**Computed volume per atom, effective hole mass and band gap of crystals that contain silicon**

The table lists volume per atom, effective hole mass and band gap for 10 crystals that contain silicon, calculated at the PBE level with VASP.

| crystal | volume per atom (Å³) | hole mass (mₑ) | band gap (eV) |
|---|---|---|---|
| HfSiO4 (P-4m2) | 10.4 | 3.8 | 2.240 |
| LiAlSiGeO6 (C2) | 10.6 | 2.2 | 4.041 |
| TiSi2SnO8 (Pm) | 9.8 | 1.6 | 1.550 |
| Y3Si6N11 (P4bm) | 12.1 | 1.6 | 3.084 |
| HfTi2Si3C6 (P31m) | 12.2 | 1.1 | 1.109 |
| SiSe2 (P6_222) | 32.7 | 0.9 | 0.785 |
| Hf2TiSi3C6 (P31m) | 12.7 | 0.9 | 1.102 |
| SiPbC2 (P-4m2) | 14.1 | 0.2 | 0.954 |
| ZnSiAs2 (I-42d) | 22.3 | 0.1 | 0.874 |
| CdSiAs2 (I-42d) | 24.8 | 0.1 | 0.383 |

A larger effective hole mass generally goes with a larger band gap across these crystals. SiSe2 and SiPbC2 go against this tendency: SiSe2 has the larger effective hole mass (0.9 mₑ against 0.2 mₑ), yet its band gap is smaller (0.785 eV against 0.954 eV). For the 3 crystals that contain oxygen, the mean effective hole mass comes to 2.5 mₑ, while the other crystals give 0.7 mₑ. Band gaps calculated with PBE are usually smaller than measured ones. Whether all of these crystals can be made is beyond what such calculations show. A few exist only as computed structures.